Crystals that contain arsenic and their calculated volume per atom and estimated Vickers hardness

GFN1-xTB calculations with tblite were performed for 14 crystals that contain arsenic, and the resulting volume per atom and estimated Vickers hardness are given in the table.

| crystal | volume per atom (Å³) | estimated Vickers hardness (GPa) |
|---|---|---|
| AlGa4As3P2 (Cm) | 22.9 | 4.92 |
| Al5GaAsP5 (Pmm2) | 21.6 | 5.41 |
| In5As2P3 (Imm2) | 27.1 | 3.10 |
| GaAs (R-3m) | 25.4 | 3.86 |
| Al7Ga2As6P3 (Cm) | 21.8 | 4.63 |
| Al3BAsP3 (Pmm2) | 19.0 | 5.66 |
| AlGa2As2P (I-4m2) | 22.7 | 4.73 |
| Al6As5P (P3m1) | 21.6 | 4.43 |
| GaAlAs2 (Pmn2_1) | 22.8 | 4.38 |
| Al3Ga4As7 (R3m) | 23.0 | 4.32 |
| Al5GaAs3P3 (Pmm2) | 21.7 | 5.04 |
| B4SbAsP2 (Cm) | 13.3 | 17.58 |
| AlGa2AsP2 (I-4m2) | 22.5 | 5.33 |
| Al2Ga4As5P (P1) | 22.9 | 4.74 |

A broad inverse correlation between estimated Vickers hardness and volume per atom is observed, with a higher estimated Vickers hardness mostly going together with a smaller volume per atom. One counterexample is found in AlGa4As3P2, whose estimated Vickers hardness is higher than that of Al6As5P (4.92 GPa against 4.43 GPa) while its volume per atom is larger (22.9 Å³ against 21.6 Å³). Among the crystals listed, B4SbAsP2 exhibits the highest estimated Vickers hardness, at 17.58 GPa, while In5As2P3 exhibits the lowest, at 3.10 GPa. No conclusion on whether each of these crystals can be made is drawn from these calculations. Some of them exist only as models.